## Mean nearest-neighbour distance and net spin moment per atom of films with (110) faces

The table below lists mean nearest-neighbour distance and net spin moment per atom for 12 films with (110) faces. All values were calculated with PBEsol in the unnamed plane-wave code.

| crystal | crystal structure | film | mean nearest-neighbour distance (Å) | net moment per atom (μB) |
|---|---|---|---|---|
| FeCo(110) | CsCl type | 5.9 Å | 2.39 | 2.2 |
| Fe5Co4Ni(110) | P4/mmm | 5.9 Å | 2.38 | 2.2 |
| MnCo3(110) | P4/mmm | 7.9 Å | 2.37 | 2.1 |
| MnCrNiPd(110) | – | 8 Å, Cr at the surface | 2.48 | 2.0 |
| FeNi2(110) | I4/mmm | 3.5 Å | 2.38 | 1.4 |
| Mn5Zn2Al3Co10(110) | – | 10 Å, Zn at the surface | 2.39 | 1.0 |
| CoCuPt2(110) | Pmmm | 6.5 Å | 2.58 | 0.7 |
| Ni3Pd(110) | Pmmm | 4.1 Å | 2.43 | 0.6 |
| La2Co3(110) | Cmce | 6.4 Å | 2.38 | 0.3 |
| NbVO4(110) | I4_1md | 9.4 Å | 1.89 | 0.3 |
| Ti3Au2Pd(110) | – | 7 Å, Pd at the surface | 2.61 | 0.3 |
| ZrTi3CrN5(110) | I4mm | 6.4 Å | 2.04 | 0.3 |

No clear trend links the net spin moment per atom to the mean nearest-neighbour distance within this table. In this set, the mean nearest-neighbour distance spans 1.89 Å (NbVO4(110)) to 2.61 Å (Ti3Au2Pd(110)).